Table of maximum atomic spin moment, maximum gap near the Fermi level, change in volume per atom and distance to the site's neighbours for point defects in crystals that contain chromium

Each of the 10 point defects in crystals that contain chromium in the table was calculated with PBEsol in VASP 6.6.1, and the columns give the resulting maximum atomic spin moment, maximum gap near the Fermi level, change in volume per atom and distance to the site's neighbours.

| crystal | crystal structure | defect | max. spin moment of an atom (μB) | max. gap near the Fermi level (eV) | change in volume (%) | mean distance to neighbours (Å) |
|---|---|---|---|---|---|---|
| K3NaCr2O8 | P-3m1 | 4.17% Br | 0.8 | 2.63 | 3.9 | 2.275 |
| MgCrO4 | Cmcm | 16.7% Nb | 0.2 | 2.23 | 1.8 | 1.841 |
| CaCr2O4 | spinel | Pt-doped, cell of 28 atoms | 2.8 | 0.61 | 1.6 | 2.316 |
| CrCuS2 | R3m | Zn-doped, cell of 28 atoms | 2.8 | 0.32 | 0.9 | 2.567 |
| NaLiCrO4 | Cmcm | V-doped, cell of 28 atoms | 0.2 | 2.44 | 0.9 | 1.712 |
| Li3CrO4 | Pmn2_1 | 12.5% F | 1.7 | 2.37 | 0.8 | 1.906 |
| CrF3 | R-3c | Zn-doped, cell of 32 atoms | 2.8 | 1.01 | 0.8 | 2.002 |
| CuCrO2 | C2/m | Mn-doped, cell of 32 atoms | 3.6 | 0.29 | 0.6 | 2.007 |
| MgCr2O4 | spinel | 12.5% Mn | 3.7 | 0.20 | 0.4 | 2.023 |
| CrH12IN4Cl2 | C2/m | Se-doped, cell of 40 atoms | 2.8 | 1.15 | 0.0 | 2.321 |

Of all entries, K3NaCr2O8 with 4.17% Br has the largest change in volume per atom, 3.9 %, and Se-doped CrH12IN4Cl2 the smallest, 0.0 %. Most crystals with a larger maximum atomic spin moment show a smaller change in volume per atom, although the pattern is not strict. Against this tendency, Pt-doped CaCr2O4 combines a larger maximum atomic spin moment than Li3CrO4 with 12.5% F (2.8 μB against 1.7 μB) with a change in volume per atom that is larger (1.6 % against 0.8 %). Another counterexample is found in Mn-doped CuCrO2 and Se-doped CrH12IN4Cl2. With 3.6 μB, Mn-doped CuCrO2 has a larger maximum atomic spin moment than Se-doped CrH12IN4Cl2 with 2.8 μB, while its change in volume per atom (0.6 %) is larger than that of Se-doped CrH12IN4Cl2 (0.0 %).